## Table of substitution energy and change in volume per atom for point defects in crystals that contain tin

Calculated with SevenNet-l3i5 in SevenNet 0.13.0, the substitution energy and change in volume per atom of 12 point defects in crystals that contain tin are collected in the table below.

| crystal | crystal structure | defect | substitution energy (eV) | change in volume (%) |
|---|---|---|---|---|
| Sr3Ti2SnO9 | P4/mmm | F-doped, cell of 30 atoms | -0.5 | 1.64 |
| SiGe6Sn | P3m1 | Al-doped, cell of 32 atoms | 0.0 | 0.65 |
| MgCu4Sn | F-43m | Ga-doped, cell of 24 atoms | 0.1 | -1.21 |
| SiGe2Sn | I-42d | As-doped, cell of 32 atoms | 0.2 | 0.40 |
| Au5Sn | R32 | V-doped, cell of 24 atoms | 0.3 | -2.57 |
| Sn3Pb4Se5S2 | Imm2 | Bi-doped, cell of 28 atoms | 0.4 | 0.72 |
| Si4GeSn3 | Cm | As-doped, cell of 32 atoms | 0.5 | 0.26 |
| TaSnS2 | P6_3/mmc | Se-doped, cell of 32 atoms | 0.5 | 0.79 |
| La5Sn3O | I4/mcm | F-doped, cell of 36 atoms | 0.5 | 0.07 |
| Pd9Sn2Bi | P4/mmm | Zn-doped, cell of 24 atoms | 0.7 | -1.26 |
| Ba2SrSn3O9 | P-3m1 | Cl-doped, cell of 30 atoms | 2.3 | 5.03 |
| MgSn2PbO6 | R3 | N-doped, cell of 30 atoms | 3.8 | -0.43 |

Of all entries, N-doped MgSn2PbO6 has the highest substitution energy, at 3.8 eV, and F-doped Sr3Ti2SnO9 the lowest, at -0.5 eV. Change in volume per atom shows no clear dependence on substitution energy here. Substitution energy averages 1.5 eV among the 4 crystals that contain oxygen and 0.3 eV among the others.

All defects are taken as neutral, with energies referred to atoms exchanged with the pure elements.